### Crystals of four elements, density, volume per atom and maximum zone-centre phonon frequency without LO shift

The table gives density, volume per atom and maximum zone-centre phonon frequency without LO shift for 10 crystals of four elements, calculated with MACE-MPA-0 in MACE. Mean atomic mass needs no calculation and is derived from the formula.

```
crystal,mean atomic mass (u),density (g/cm³),volume per atom (Å³),"max. phonon at Γ, no LO shift (cm⁻¹)"
ZrNbSiC (R3m),56.1,6.08,15.3,467.24
KHf2BiSe6 (P4/mmm),107.9,6.38,28.1,238.23
Al3Ga2AsN4 (Imm2),35.1,4.46,13.1,681.99
HfTiFe2H2 (Amm2),56.7,9.27,10.2,1098.25
HfNbSn2O6 (P4/mmm),60.5,7.16,14.0,626.84
SrTiAl2O6 (Imm2),28.5,4.55,10.4,795.63
ZrHf2TiS8 (C222),62.7,4.58,22.7,368.66
GeSnBi4Te8 (C2/m),146.3,7.38,32.9,130.73
LaYGa2O6 (P3m1),46.3,6.09,12.6,561.19
ScGa2InO6 (Cm),39.5,5.28,12.4,681.32
```

The density is highest for HfTiFe2H2 and lowest for Al3Ga2AsN4. Density and mean atomic mass tend to rise together in this table.

HfTiFe2H2 and KHf2BiSe6 go against this tendency. The density of HfTiFe2H2 is 9.27 g/cm³ and that of KHf2BiSe6 is 6.38 g/cm³, but the mean atomic mass of HfTiFe2H2, 56.7 u, is lower than that of KHf2BiSe6, 107.9 u. The volume per atom of KHf2BiSe6, 28.1 Å³, exceeds that of HfTiFe2H2, 10.2 Å³, enough to make KHf2BiSe6 the less dense of the two although its atoms are heavier. LaYGa2O6 and ZrHf2TiS8 are also an exception: LaYGa2O6 has the higher density (6.09 g/cm³ against 4.58 g/cm³), yet its mean atomic mass is lower (46.3 u against 62.7 u). ZrHf2TiS8 is less dense than LaYGa2O6 despite heavier atoms. Its atoms take up more room, at 22.7 Å³ against 12.6 Å³ per atom, and that accounts for the difference.